Calculated values for crystals that contain molybdenum: volume per atom, electron mean free path at 300 K and density of states near the Fermi level

Here we turn to 10 crystals that contain molybdenum. Their volume per atom, electron mean free path at 300 K and density of states near the Fermi level, as listed in the table, come from calculations with r2SCAN performed in the unnamed code. As for the mean atomic mass, it follows from the formula alone and is not a product of the calculations.

```
crystal             volume per atom (Å³)  electron mean free path at 300 K (nm)  DOS within 0.2 eV of the Fermi level (states/eV per atom)  mean atomic mass (u)
NiMo3 (Pm-3n)                     14.319                                   1.77                                                      1.042                    87
Pt5Mo (P-62m)                     15.253                                   2.03                                                      1.136                   179
TaMoN (R3m)                       12.652                                   2.26                                                      0.583                    97
TiNbMo2 (Heusler)                 16.175                                   4.44                                                      1.099                    83
AlCuMo (Imma)                     13.451                                   5.18                                                      0.408                    62
Nb4MoC2N3 (P-6m2)                 10.875                                   6.86                                                      0.340                    53
V2Mo (cubic Laves)                14.154                                   7.39                                                      0.558                    66
Ti2MoSi4Ge2 (C222)                14.294                                  12.53                                                      0.283                    50
Ti2NiMo (Heusler)                 14.366                                  13.24                                                      0.484                    63
TaW2Mo (P4/mmm)                   16.259                                  27.68                                                      0.352                   161
```

Where the density of states near the Fermi level is higher, the electron mean free path at 300 K is usually shorter. The tendency is not without exceptions. Thus Ti2NiMo has a higher density of states near the Fermi level than Nb4MoC2N3 (0.484 states/eV per atom against 0.340 states/eV per atom), yet its electron mean free path at 300 K is longer: 13.24 nm compared with 6.86 nm. A further exception is provided by V2Mo and AlCuMo. Although V2Mo has the higher density of states near the Fermi level (0.558 states/eV per atom against 0.408 states/eV per atom), its electron mean free path at 300 K is longer than that of AlCuMo (7.39 nm against 5.18 nm). Of the crystals listed, TaW2Mo has the longest electron mean free path at 300 K, at 27.68 nm, and NiMo3 the shortest, at 1.77 nm.